The effective electron mass, elastic constant C11, shear modulus and maximum zone-centre phonon frequency without LO shift given here for 9 crystals of space group I-4m2 are results of PBEsol calculations run in Quantum ESPRESSO.

```
crystal     electron mass (mₑ)  C11 (GPa)  shear modulus (GPa)  max. phonon at Γ, no LO shift (cm⁻¹)
Sc2AlN3                   0.64     270.48                53.34                                   697
ZrSi2SnO8                 0.44     379.77                95.17                                   991
Al2GaSbP2                 0.36     134.76                39.65                                   413
Al2BAsP2                  0.31     176.85                53.58                                   629
YSc2InN4                  0.28     338.16               125.99                                   507
Zn2BeSeS2                 0.19     138.53                38.13                                   544
Zn3SeS2                   0.14     128.65                32.34                                   321
Zn2HgSe2S                 0.05     100.66                23.22                                   279
Al2InSb2As                0.05      98.49                27.67                                   332
```

The highest maximum zone-centre phonon frequency without LO shift in the table belongs to ZrSi2SnO8, at 991 cm⁻¹, and the lowest to Zn2HgSe2S, at 279 cm⁻¹. The maximum zone-centre phonon frequency without LO shift and the elastic constant C11 tend to rise together across the table.

Al2BAsP2 and YSc2InN4 are one exception to this tendency: Al2BAsP2 has the higher maximum zone-centre phonon frequency without LO shift (629 cm⁻¹ against 507 cm⁻¹), yet its elastic constant C11 is lower (176.85 GPa against 338.16 GPa). The 3 crystals that contain selenium have a mean maximum zone-centre phonon frequency without LO shift of 381 cm⁻¹. The others have a mean maximum zone-centre phonon frequency without LO shift of 595 cm⁻¹.